The formation energy, volume per atom and density of crystals of space group Pm that contain sulfur

Calculations with PET-MAD-S 1.6+D3(BJ), carried out in UPET, provide the formation energy, volume per atom and density of the 8 crystals of space group Pm that contain sulfur listed in the table below. The mean atomic mass listed in the table is not a result of the calculations but follows directly from the chemical formula.

\begin{tabular}{lrrrr}
\hline
crystal & formation energy (eV/atom) & volume per atom (Å³) & mean atomic mass (u) & density (g/cm³) \\
\hline
GeSnSe2S2 & -0.36 & 22.75 & 69 & 5.0 \\
As4Se3SI4 & -0.31 & 28.71 & 90 & 5.2 \\
SbAsSeSI2 & -0.41 & 29.73 & 94 & 5.2 \\
Sb4Se3SI4 & -0.50 & 31.47 & 105 & 5.6 \\
Mo4Te3S5 & -0.72 & 20.66 & 77 & 6.2 \\
In2Bi2Te3S3 & -0.47 & 28.58 & 113 & 6.5 \\
Bi4Se3SI4 & -0.63 & 32.55 & 134 & 6.9 \\
HfPtSe2S2 & -1.02 & 21.88 & 99 & 7.5 \\
\hline
\end{tabular}

Among these crystals, the formation energy is highest for As4Se3SI4 (−0.31 eV/atom) and lowest for HfPtSe2S2 (−1.02 eV/atom). The density and the formation energy tend to move in opposite directions: crystals with a higher density mostly show a lower formation energy.

As4Se3SI4 departs from this tendency: its density is higher than that of GeSnSe2S2 (5.2 g/cm³ against 5.0 g/cm³), yet its formation energy is higher (−0.31 eV/atom against −0.36 eV/atom). As one element is replaced by its heavier group neighbours (As4Se3SI4 −0.31 eV/atom, Sb4Se3SI4 −0.50 eV/atom, Bi4Se3SI4 −0.63 eV/atom), the formation energy declines steadily.

Whether each of these crystals can actually be prepared is not determined by calculations of this type, and several exist only on paper.